**Films with (110) faces and their calculated band gap, electron affinity and ionisation energy**

For 7 films with (110) faces, I calculated the band gap, electron affinity and ionisation energy with PBE+D3, using Quantum ESPRESSO 7.5. The values are collected below. The geometries used here come from an earlier relaxation with PBE.

```
crystal	crystal structure	film	band gap (eV)	electron affinity (eV)	ionisation energy (eV)
BAs(110)	zinc blende	15.3 Å	0.318	4.8	5.082
SiS2(110)	I-42d	13.4 Å	2.468	4.3	6.773
InP(110)	zinc blende	10.5 Å	1.039	4.1	5.184
AlCuS2(110)	I-42d	9.4 Å	1.504	4.0	5.541
SrCa2BiP(110)	–	9 Å, Bi at the surface	0.178	3.4	3.574
SiC(110)	zinc blende	15.5 Å, H-capped	1.693	3.4	5.056
NaCl(110)	rock salt	10.0 Å	4.237	2.0	6.225
```

SrCa2BiP(110) shows the lowest ionisation energy (3.574 eV), and SiS2(110) the highest (6.773 eV). The ionisation energy and the band gap broadly rise together. Crystals with a higher ionisation energy mostly also have a larger band gap. An exception is InP(110): its ionisation energy (5.184 eV) is higher than that of SiC(110) (5.056 eV), yet its band gap (1.039 eV) is smaller than that of SiC(110) (1.693 eV).